For 15 crystals that contain oxygen, the band gaps were calculated with PBE, using VASP. The table collects the results. Before these calculations, all structures were relaxed with a different method, PBEsol. The column of mean atomic masses is derived from the formulas rather than computed. A calculated result does not mean that the crystal can be made. Some of these crystals are so far only on paper.

```
crystal     structure  mean atomic mass (u)  band gap (eV)
Sn4TeO7          Pmm2                    60           0.00
Ru2SnPb3O9     P4/mmm                    72           0.00
TiRu2BiO6          R3                    55           0.00
Nb4CO3           Pmmm                    54           0.00
LuVO3            Imma                    55           0.00
Ti2NbVO8         Pmmm                    31           0.00
Ba2YCu3O7        Pmmm                    51           0.00
W3MoO12          P4mm                    52           0.33
Sr2ScNbO6        Amm2                    41           1.61
HfSiGeSnO8       Imm2                    44           2.01
Zr4TiO10         R-3m                    38           2.10
ZnGa2O4        spinel                    38           2.57
YAlO3            P3m1                    33           2.90
Si3SnO8          Cmmm                    28           3.35
GeO2           P3_221                    35           3.43
```

The mean atomic mass and the band gap tend to move in opposite directions: a higher mean atomic mass usually comes with a smaller band gap. The tendency does not hold for HfSiGeSnO8 and Ti2NbVO8. The mean atomic mass of HfSiGeSnO8 is higher (44 u against 31 u), but its band gap is larger (2.01 eV against 0.00 eV).